**Calculated Poisson's ratio, formation energy, density and elastic constant C12 of crystals of 5 elements**

The following table covers 17 crystals of 5 elements. The Poisson's ratio, formation energy, density and elastic constant C12 given there were calculated in UPET 0.3.1 with PET-MAD-S 1.6.

```
crystal         structure  Poisson's ratio  formation energy (eV/atom)  density (g/cm³)  C12 (GPa)
NaSc2AgTe2Se2      P4/mmm            0.287                       -1.19            5.447      37.63
CsRbSI3Br3            R3m            0.276                       -0.96            4.288       6.48
Ge8Sn4Te8SeS3        P3m1            0.214                       -0.16            5.635      17.94
Cs3RbLi2In2I12        R3m            0.291                       -1.41            4.538       8.65
Y3ScIn4B4N12         P3m1            0.260                       -0.56            5.449      70.22
Ga2In2SbAsP2         P3m1            0.284                       -0.29            5.077      39.81
GaInB2Sb2P2          P3m1            0.250                       -0.03            5.198      49.49
Li2LaYCu4P4         P-3m1            0.264                       -0.91            5.510      51.13
AlGaIn2Sb2As2       P-4m2            0.278                       -0.31            5.217      23.22
ZrSi3GeSnN8           R3m            0.249                       -0.67            5.542     143.27
MgZn2CdSe2S2        P-42m            0.325                       -1.05            4.363      49.76
Al2Ga3InP3N3         P31m            0.269                       -0.54            4.478      69.84
Ge8Sn4Te8Se3S        P3m1            0.209                       -0.16            5.779      16.67
CuAgHgGeS4            I-4            0.356                       -0.36            5.542      57.55
NaSc2AgTe3Se       P4/mmm            0.302                       -1.10            5.513      34.17
Cd3HgTe2SeS          P3m1            0.384                       -0.55            6.026      36.79
AlGaIn4Sb2As4        P3m1            0.292                       -0.35            5.307      36.11
```

The elastic constant C12 does not follow the density in any clear way here. Averaged over the 3 crystals that contain nitrogen, the elastic constant C12 is 94.44 GPa. For the remaining crystals it is 33.24 GPa.